## Table: mean nearest-neighbour distance and density for crystals that contain nitrogen

Below are 9 crystals that contain nitrogen with their mean nearest-neighbour distance and density. The values were calculated with MACE-MPA-0+D3(BJ), using MACE. Unlike the other columns, the mean atomic mass follows directly from the formula.

```
crystal           mean nearest-neighbour distance (Å)  mean atomic mass (u)  density (g/cm³)
LuSc2N3 (Immm)                                 2.2538                  51.2            7.152
AlN (rock salt)                                2.0050                  20.5            4.222
Ge2SnN4 (P2_1/m)                               1.8666                  45.7            5.482
Mg2SiGeN4 (I-4)                                1.8534                  25.7            3.811
ZnSiN2 (P3m1)                                  1.7837                  30.4            4.763
Si2N2O (Imm2)                                  1.6688                  20.0            2.709
AlB5N6 (P31m)                                  1.5785                  13.8            3.545
InB3AsN3 (Pmm2)                                1.5524                  33.0            2.826
AlB3N4 (Imm2)                                  1.4980                  14.4            2.543
```

There is a tendency for the mean nearest-neighbour distance to be larger in crystals whose density is higher. Compare Ge2SnN4 with AlN: density 5.482 g/cm³ against 4.222 g/cm³, mean nearest-neighbour distance 1.8666 Å against 2.0050 Å. The density of Ge2SnN4 is higher, and still its mean nearest-neighbour distance is smaller.